## Calculated ionisation energy and band gap for films with (001) faces

Below are the ionisation energy and band gap for 9 films with (001) faces, calculated with PBE as implemented in VASP 6.6.1. The geometries used here come from an earlier relaxation with r2SCAN.

| crystal | crystal structure | film | ionisation energy (eV) | band gap (eV) |
|---|---|---|---|---|
| Sc2TaNbO8(001) | Immm | 10.3 Å | 6.962 | 2.025 |
| Si(001) | diamond | 5.4 Å, H-capped | 5.378 | 2.008 |
| SiO2(001) | rutile | 5.3 Å | 7.854 | 4.370 |
| HfO2(001) | Pbca | 10.1 Å | 7.236 | 3.732 |
| YSc4N5(001) | I4/m | 9.1 Å | 3.351 | 0.167 |
| ZrHfO4(001) | P-42_1m | 12.9 Å | 5.663 | 3.584 |
| InI(001) | Cmcm | 4.7 Å | 5.342 | 2.050 |
| LuVO4(001) | I4_1/a | 8.2 Å | 7.385 | 2.569 |
| ZrO2(001) | P2_1/c | 7.8 Å | 7.094 | 3.856 |

The band gap is largest for SiO2(001), at 4.370 eV, and smallest for YSc4N5(001), at 0.167 eV. Crystals with a larger band gap tend to have a higher ionisation energy as well, though the trend is not strict. One pair that goes against the trend is ZrO2(001) and LuVO4(001). The band gap is 3.856 eV for ZrO2(001) and 2.569 eV for LuVO4(001), while the ionisation energy is 7.094 eV and 7.385 eV, so the ionisation energy of ZrO2(001) is lower despite its larger band gap. For the 6 crystals that contain oxygen, the mean band gap is 3.356 eV. The rest of the table averages 1.408 eV.